This entry collects effective hole mass and minimum direct gap for 8 crystals that contain titanium. None of the values is measured: I calculated all of them in SIESTA 5.4.2 with revPBE.

```
crystal     structure  hole mass (mₑ)  minimum direct gap (eV)
ZrTi2Pb3O9     P4/mmm             1.7                     1.69
HfTiPb2O6      P4/mmm             0.5                     1.72
CaTi2PbO6        Cmcm             0.6                     1.36
Ba2SrTi3O9       P4mm             1.3                     2.41
Ti2SiPb3O9     P4/mmm             0.5                     1.24
BaTi3Pb2O9       Cmmm             0.7                     1.87
Ti2GeO6          C222             2.3                     3.60
TiO2           P2_1/c             1.0                     2.34
```

A larger minimum direct gap mostly goes with a larger effective hole mass in this table. The effective hole mass of BaTi3Pb2O9 is smaller than that of ZrTi2Pb3O9 (0.7 mₑ against 1.7 mₑ), even though BaTi3Pb2O9 has the larger minimum direct gap (1.87 eV against 1.69 eV). With minimum direct gaps of 1.69 eV and 1.72 eV, ZrTi2Pb3O9 and HfTiPb2O6 are almost alike in this respect. Their effective hole masses, 1.7 mₑ and 0.5 mₑ, are not.